For 13 crystals of four elements I computed the effective electron mass and band gap with RPBE in SIESTA, and the results are collected in the table below. These calculations start from structures that had already been relaxed with PBEsol. Unlike the other columns, the mean atomic mass is simply worked out from the formula.

```
crystal	electron mass (mₑ)	band gap (eV)	mean atomic mass (u)
Zn4Cd4Te7Se (P3m1)	0.09	1.186	105
MgZn3CdSe5 (R3m)	0.13	1.395	73
AlGa4InP6 (R3)	0.17	1.499	51
Al6Sb3As2P (Pm)	0.20	0.704	59
SrCaSn2O6 (P4/mmm)	0.20	1.449	46
NaBi4IO6 (P6/mmm)	0.31	2.004	90
Mg2SiSnO6 (R3)	0.38	3.649	29
ScGaInN3 (P3m1)	0.39	1.687	45
Li2BiSbO6 (R3)	0.49	1.793	44
Zr2HfGeO8 (P2/m)	0.65	1.929	47
Si2GeSnO8 (C2)	0.66	3.530	31
Si4GeSnO12 (C2)	0.82	3.853	28
ZrTi2SnO8 (Pmm2)	0.97	2.370	36
```

- Of all the entries, Si4GeSnO12 shows the largest band gap (3.853 eV) and Al6Sb3As2P the smallest (0.704 eV).
- Crystals with a larger band gap tend to have a larger effective electron mass as well, though the trend is not strict.
- One pair that goes against the trend is Mg2SiSnO6 and Zr2HfGeO8. The band gap is 3.649 eV for Mg2SiSnO6 and 1.929 eV for Zr2HfGeO8, while the effective electron mass is 0.38 mₑ and 0.65 mₑ, so the effective electron mass of Mg2SiSnO6 is smaller despite its larger band gap.
- Averaged over the 3 entries that contain silicon, the band gap is 3.677 eV, while the remaining crystals average 1.602 eV.